For 10 crystals of space group Fm-3m, the table gives the elastic constant C44, density and elastic constant C12 as calculated with SevenNet-l3i5 using SevenNet 0.13.0. Unlike the other columns, the mean atomic mass follows directly from the formula.

```
crystal    C44 (GPa)  mean atomic mass (u)  density (g/cm³)  C12 (GPa)
HfZnF6         17.26                  44.7            4.457         45
NaNb2BiO6      29.02                  51.4            6.397         86
LiRePb2O6      36.94                  70.4            9.029         70
La2ScGaO6      48.29                  48.8            6.399        105
Mn6NiIrN2      48.61                  60.9            8.748        155
TaNbAg2O6      52.19                  58.6            7.537        109
Ba2ScTiO6      69.67                  46.3            5.498         93
CoCu3          92.98                  62.4            9.016        157
Fe7Ni          94.48                  56.2            8.038        149
TiRh7         130.70                  96.0           11.162        219
```

The highest elastic constant C12 is found for TiRh7 and the lowest for HfZnF6, with 219 GPa and 45 GPa. Crystals with a higher elastic constant C44 tend to have a higher elastic constant C12, though not in every case. One exception is Ba2ScTiO6. It has a higher elastic constant C44 than Mn6NiIrN2, 69.67 GPa against 48.61 GPa, but a lower elastic constant C12, 93 GPa against 155 GPa. Crystals that contain oxygen, 5 in number, average 93 GPa in elastic constant C12. The remaining ones average 145 GPa.